### Table of work function, density of states near the Fermi level and surface energy for films that contain titanium

The following table gives work function, density of states near the Fermi level and surface energy for 10 films that contain titanium. The values were obtained with PBE, as implemented in GPAW.

| crystal | crystal structure | film | work function (eV) | DOS within 0.2 eV of the Fermi level (states/eV per atom) | surface energy (J/m²) |
|---|---|---|---|---|---|
| TiTaNbC3(010) | Imm2 | 8.9 Å | 3.6 | 0.272 | 1.479 |
| HfTi3N4(110) | P4/mmm | 4.3 Å | 2.7 | 0.567 | 1.316 |
| TiSi(100) | Cmmm | 7.3 Å | 3.9 | 0.732 | 1.559 |
| TiSiGe(001) | C2/c | 4.3 Å | 3.9 | 0.758 | 1.524 |
| TiTaGe2(010) | Amm2 | 9.1 Å | 3.8 | 0.825 | 1.590 |
| TiAs(11-20) | P6_3/mmc | 7.3 Å | 4.4 | 0.841 | 1.307 |
| TiTaSi2(11-20) | R-3m | 5.4 Å | 4.4 | 0.924 | 1.872 |
| Ti2GaAs3(11-20) | P-6m2 | 3.6 Å | 4.9 | 1.033 | 0.693 |
| Ti2ZnSi(110) | Pmmm | 9.0 Å | 4.5 | 1.063 | 1.578 |
| Ti3Sn(0001) | P6_3/mmc | 4.8 Å | 4.2 | 2.054 | 1.499 |

The highest density of states near the Fermi level belongs to Ti3Sn(0001) (2.054 states/eV per atom). The lowest belongs to TiTaNbC3(010) (0.272 states/eV per atom). In general, the work function is larger where the density of states near the Fermi level is higher. The tendency fails for Ti3Sn(0001) and Ti2GaAs3(11-20). Although Ti3Sn(0001) has the higher density of states near the Fermi level, 2.054 states/eV per atom against 1.033 states/eV per atom, its work function of 4.2 eV is smaller than the 4.9 eV of Ti2GaAs3(11-20).